Table of crystals of space group R-3m that contain nitrogen: elastic constant C33, bulk modulus and mean nearest-neighbour distance

This table covers 14 crystals of space group R-3m that contain nitrogen. For each, the elastic constant C33, bulk modulus and mean nearest-neighbour distance were computed with MACE-MPA-0. MACE was used.

<table>
<tr><th>crystal</th><th>C33 (GPa)</th><th>bulk modulus (GPa)</th><th>mean nearest-neighbour distance (Å)</th></tr>
<tr><td>Al4InN5</td><td>531.63</td><td>225</td><td>2.0824</td></tr>
<tr><td>Sc3AlN4</td><td>471.62</td><td>213</td><td>2.1890</td></tr>
<tr><td>Zr2Ti2CN3</td><td>449.80</td><td>258</td><td>2.2133</td></tr>
<tr><td>ZrTi4N5</td><td>424.88</td><td>253</td><td>2.1422</td></tr>
<tr><td>TiTaNb2N4</td><td>423.51</td><td>314</td><td>2.1608</td></tr>
<tr><td>Sc5Ga2N7</td><td>415.36</td><td>203</td><td>2.2082</td></tr>
<tr><td>ZrHf2Ti2N5</td><td>411.09</td><td>260</td><td>2.1968</td></tr>
<tr><td>Ti5SnN8</td><td>353.64</td><td>210</td><td>1.9908</td></tr>
<tr><td>Sc4InN5</td><td>337.33</td><td>183</td><td>2.2674</td></tr>
<tr><td>TiTaN2</td><td>333.21</td><td>270</td><td>2.1474</td></tr>
<tr><td>Hf5SnN8</td><td>268.07</td><td>176</td><td>2.1088</td></tr>
<tr><td>Zr5SnN8</td><td>225.49</td><td>154</td><td>2.1392</td></tr>
<tr><td>YScIn2N4</td><td>209.52</td><td>136</td><td>2.3450</td></tr>
<tr><td>Li2Pd3SN8</td><td>184.39</td><td>96</td><td>1.8890</td></tr>
</table>

The elastic constant C33 and the bulk modulus tend to rise together. A higher elastic constant C33 is mostly found with a higher bulk modulus. One exception is Sc3AlN4 compared with TiTaN2: Sc3AlN4 has the higher elastic constant C33 of the two (471.62 GPa against 333.21 GPa), yet its bulk modulus is lower (213 GPa against 270 GPa).